All 9 zirconium vacancies in crystals that contain oxygen in the table were calculated in VASP 6.6.1 with r2SCAN, and the maximum atomic spin moment, defect formation energy and gap between filled and empty levels given are the resulting values.

| crystal | crystal structure | defect | max. spin moment of an atom (μB) | defect formation energy (eV) | gap between filled and empty levels (eV) |
|---|---|---|---|---|---|
| Ba4Zr3SnO12 | P4/mmm | Zr vacancy (site 1 of 2), cell of 39 atoms | 0.476 | 17.79 | 0.000 |
| Sr2ZrTiO6 | I4/m | Zr vacancy, cell of 39 atoms | 0.587 | 16.61 | 0.000 |
| Y2Zr2O7 | Fd-3m | Zr vacancy, cell of 43 atoms | 0.596 | 16.73 | 0.151 |
| Zr3TiO8 | I-42m | Zr vacancy (8-fold site), cell of 23 atoms | 0.637 | 17.51 | 0.021 |
| Li2ZrTeO6 | R3 | Zr vacancy, cell of 39 atoms | 0.650 | 17.04 | 0.000 |
| Zr2HfTiO8 | I-42m | Zr vacancy, cell of 23 atoms | 0.652 | 17.58 | 0.097 |
| ZrO2 | P4_2/nmc | Zr vacancy, cell of 23 atoms | 0.681 | 16.84 | 1.048 |
| Zr3GeO8 | I-42m | Zr vacancy (4-fold site), cell of 23 atoms | 0.691 | 17.11 | 0.946 |
| Zr3Hf3N4O6 | Cm | Zr vacancy (site 3 of 3), cell of 31 atoms | 0.922 | 13.48 | 0.443 |

The 3 crystals that contain titanium have a mean gap between filled and empty levels of 0.039 eV, compared with 0.431 eV for the rest. On the whole, crystals with a larger maximum atomic spin moment also have a larger gap between filled and empty levels, though the trend is not strict. This does not hold for the Zr vacancy in Li2ZrTeO6 and the Zr vacancy in Y2Zr2O7. The maximum atomic spin moment of the Zr vacancy in Li2ZrTeO6 is larger (0.650 μB against 0.596 μB), but its gap between filled and empty levels of 0.000 eV is smaller than the 0.151 eV of the Zr vacancy in Y2Zr2O7. For the defect energies, the defects are neutral and the pure elements serve as the source and sink of atoms.